## Single layers: band gap, ionisation energy and electron affinity

The data set covers 11 single layers. For each of them it gives the band gap, ionisation energy and electron affinity, calculated with PBE+rVV10L using VASP 6.6.1. Before these calculations, the crystal structures had been relaxed with PBE.

| crystal | band gap (eV) | ionisation energy (eV) | electron affinity (eV) |
|---|---|---|---|
| ScSbTe3 | 0.72 | 5.103 | 4.38 |
| BiSbTe3 | 0.74 | 5.222 | 4.48 |
| PtSeS | 1.42 | 5.912 | 4.49 |
| Bi2Te3 | 0.92 | 5.469 | 4.55 |
| GaSbTe3 | 0.15 | 4.837 | 4.69 |
| Bi4Te3S3 | 0.47 | 5.577 | 5.11 |
| ZrSe2 | 0.48 | 5.626 | 5.15 |
| ZrHf3S8 | 1.23 | 6.433 | 5.20 |
| SiSe2 | 0.45 | 5.678 | 5.23 |
| SnSeS | 0.93 | 6.208 | 5.28 |
| Bi2S3 | 1.07 | 6.477 | 5.41 |

On the whole, band gap follows ionisation energy: where the ionisation energy is higher, the band gap tends to be larger. For SiSe2 and BiSbTe3 the tendency is reversed: ionisation energy 5.678 eV against 5.222 eV, band gap 0.45 eV against 0.74 eV, so SiSe2 has the higher ionisation energy but the smaller band gap. A mean band gap of 1.02 eV is found for the 5 crystals that contain sulfur, and one of 0.58 eV for all others.